**Point defects in crystals that contain tellurium, calculated maximum shift of a host atom and outward shift of the neighbours**

Calculated with optB88-vdW in CP2K 2026.2: maximum shift of a host atom and outward shift of the neighbours for 8 point defects in crystals that contain tellurium.

```
crystal	crystal structure	defect	max. shift of a host atom (Å)	mean outward shift of neighbours (Å)
GeSn2Te2Se	P3m1	Sn-on-Se antisite, cell of 24 atoms	0.10	-0.01
Zr2HfNbTe8	C2/m	Te-on-Zr antisite, cell of 24 atoms	0.14	0.10
BiSb3Te6	R3m	Sb vacancy (site 2 of 3), cell of 29 atoms	0.16	0.00
GeSb2Te4	R-3m	Sb-on-Te antisite (next to 3 Ge and 3 Te), cell of 28 atoms	0.17	-0.06
TaWTeS3	P3m1	W-on-S antisite (site 2 of 3), cell of 24 atoms	0.29	-0.25
Pb4TeSe3	Cmmm	Se-on-Pb antisite (next to 4 Se and 2 Te), cell of 32 atoms	0.29	0.00
YTeF	R-3m	F vacancy, cell of 23 atoms	0.64	-0.27
HfSnTe4	Imma	Hf vacancy, cell of 23 atoms	1.58	-0.13
```

On the whole, maximum shift of a host atom runs against outward shift of the neighbours: the larger the outward shift of the neighbours, the smaller the maximum shift of a host atom, with exceptions. Compare the Sb vacancy in BiSb3Te6 and the Sn-on-Se antisite in GeSn2Te2Se. The Sb vacancy in BiSb3Te6 has a larger outward shift of the neighbours (0.00 Å vs −0.01 Å), but its maximum shift of a host atom is larger: 0.16 Å vs 0.10 Å. The Te-on-Zr antisite in Zr2HfNbTe8 has the largest outward shift of the neighbours at 0.10 Å. The F vacancy in YTeF has the smallest outward shift of the neighbours at −0.27 Å.